## Calculated densities of states near the Fermi level of crystals that contain aluminium

Here we have calculated the densities of states near the Fermi level for 11 crystals that contain aluminium, using PBE as the method and SIESTA as the program, and collected the results in a table. Before these calculations, the crystal structures had already been relaxed with a different method, PBEsol. We should keep in mind that the mean atomic mass is fixed by the formula and is therefore not a calculated result.

```
crystal,DOS within 0.2 eV of the Fermi level (states/eV per atom),mean atomic mass (u)
AlCoNiCu (I-4m2),1.21,52
Al6PtIr2 (Pmmm),0.39,82
AlGaNiPd (P4mm),0.36,65
Ti2Al3Co (P4mm),0.81,39
AlCuRh (Pmmm),0.83,64
ZrTaAlC (P-3m1),0.33,78
TiAlBi2O6 (Amm2),0.34,59
La2AlRuO6 (P4/mmm),0.35,50
AlPtMo6 (Pm-3),0.53,100
Al3Cu4 (R-3m),0.31,48
HfAlWC (P-6m2),0.53,100
```

If we compare the mean atomic mass with the density of states near the Fermi level, no clear pattern appears in these data. The mean atomic mass of AlGaNiPd (65 u) is almost equal to that of AlCuRh (64 u), and yet their values of density of states near the Fermi level are clearly apart: 0.36 states/eV per atom for AlGaNiPd and 0.83 states/eV per atom for AlCuRh.

If we separate the crystals that contain copper from the others, we find a mean density of states near the Fermi level of 0.78 states/eV per atom for these 3 and 0.46 states/eV per atom for the remaining ones. Of all the crystals listed, AlCoNiCu has the highest density of states near the Fermi level (1.21 states/eV per atom) and Al3Cu4 the lowest (0.31 states/eV per atom).